Work function and mean nearest-neighbour distance calculated for films that contain vanadium

The table below gives the work function and mean nearest-neighbour distance of 14 films that contain vanadium. All values were obtained from PBEsol calculations carried out in Quantum ESPRESSO.

```
crystal,crystal structure,film,work function (eV),mean nearest-neighbour distance (Å)
Ti5VN6(100),C2/m,6.3 Å,2.9,2.027
Li2VMoO4(010),C2/m,5.5 Å,3.3,1.921
Ti2VCN2(010),Immm,6.2 Å,3.4,2.024
TiTaVC3(110),I4mm,4.3 Å,3.7,2.057
TiVSi2(100),Immm,3.4 Å,3.8,2.494
V2N(110),I4_1/amd,4.2 Å,3.8,1.883
VMoN2(11-20),P-6m2,5.7 Å,4.2,1.978
VMoC2(10-10),R-3m,5.2 Å,4.4,1.942
VMnSi4(100),C2/m,3.8 Å,4.5,2.429
ScVSi2Ge2(010),Amm2,7.3 Å,4.5,2.516
VZn2Au(110),P4/mmm,7.7 Å,4.6,2.620
V2FeRu(110),P4/mmm,8.3 Å,4.8,2.413
VPd3(100),I4/mmm,3.8 Å,5.0,2.511
VPt3(100),I4/mmm,7.7 Å,5.2,2.600
```

Crystals with a larger work function generally have a larger mean nearest-neighbour distance as well. The comparison of V2N(110) with Ti5VN6(100) runs counter to this trend. Although V2N(110) has the larger work function of the two (3.8 eV against 2.9 eV), its mean nearest-neighbour distance is smaller (1.883 Å against 2.027 Å). At 2.620 Å, the mean nearest-neighbour distance of VZn2Au(110) is the largest in the set. The smallest value, 1.883 Å, belongs to V2N(110).